## Elastic constant C33, formation energy and density for a set of crystals of space group P4/mmm that contain palladium

MACE calculations with MACE-MPA-0 gave the elastic constant C33, formation energy and density of the 9 crystals of space group P4/mmm that contain palladium in the table.

<table>
<tr><th>crystal</th><th>C33 (GPa)</th><th>formation energy (eV/atom)</th><th>density (g/cm³)</th></tr>
<tr><td>FePdIr6</td><td>494.14</td><td>0.05</td><td>19.1</td></tr>
<tr><td>MnCoPd6</td><td>192.82</td><td>-0.10</td><td>10.4</td></tr>
<tr><td>MnNi6Pd5</td><td>209.32</td><td>0.01</td><td>9.9</td></tr>
<tr><td>FeNi2Pd</td><td>294.37</td><td>-0.05</td><td>9.3</td></tr>
<tr><td>Fe4Co3Pd</td><td>225.55</td><td>-0.02</td><td>8.6</td></tr>
<tr><td>CoPdSn4</td><td>132.25</td><td>-0.23</td><td>8.1</td></tr>
<tr><td>PdGeO2</td><td>124.54</td><td>-0.48</td><td>7.1</td></tr>
<tr><td>Ti2ZnPd</td><td>159.19</td><td>-0.34</td><td>7.1</td></tr>
<tr><td>Ni3PdSi8</td><td>213.52</td><td>-0.30</td><td>4.9</td></tr>
</table>

Crystals with a higher formation energy tend to have a higher elastic constant C33. The tendency fails for MnCoPd6 compared with Ni3PdSi8. Its formation energy is higher (-0.10 eV/atom against -0.30 eV/atom), but its elastic constant C33 is lower (192.82 GPa against 213.52 GPa). If the table is split, the 3 crystals that contain iron come to a mean elastic constant C33 of 338.02 GPa, the rest to 171.94 GPa.